The 8 crystals that contain gold in the table below were treated with PET-MAD-S 1.6 in UPET 0.3.1, and their calculated mean nearest-neighbour distance and elastic constant C12 are listed.

```json
[
  {"crystal": "AuPt", "structure": "WC type", "mean nearest-neighbour distance (Å)": 2.7953, "C12 (GPa)": 160},
  {"crystal": "Au3PtIr2", "structure": "P4mm", "mean nearest-neighbour distance (Å)": 2.7445, "C12 (GPa)": 127},
  {"crystal": "CuAuSn2", "structure": "R3", "mean nearest-neighbour distance (Å)": 2.6473, "C12 (GPa)": 80},
  {"crystal": "CdAg2Au", "structure": "P-3m1", "mean nearest-neighbour distance (Å)": 2.9191, "C12 (GPa)": 80},
  {"crystal": "GaAuTeSe", "structure": "P3m1", "mean nearest-neighbour distance (Å)": 2.5036, "C12 (GPa)": 52},
  {"crystal": "InAuSb2", "structure": "P3m1", "mean nearest-neighbour distance (Å)": 2.7065, "C12 (GPa)": 44},
  {"crystal": "Ba2AuClO2", "structure": "R-3m", "mean nearest-neighbour distance (Å)": 2.4178, "C12 (GPa)": 39},
  {"crystal": "GaAuSe2", "structure": "P3m1", "mean nearest-neighbour distance (Å)": 2.4648, "C12 (GPa)": 16}
]
```

Broadly speaking, the mean nearest-neighbour distance follows the elastic constant C12: where one is higher, the other is usually larger. This tendency is not without exceptions. Au3PtIr2 has a higher elastic constant C12 than CdAg2Au (127 GPa against 80 GPa), yet its mean nearest-neighbour distance is smaller (2.7445 Å against 2.9191 Å). CdAg2Au shows the largest mean nearest-neighbour distance (2.9191 Å) and Ba2AuClO2 the smallest (2.4178 Å).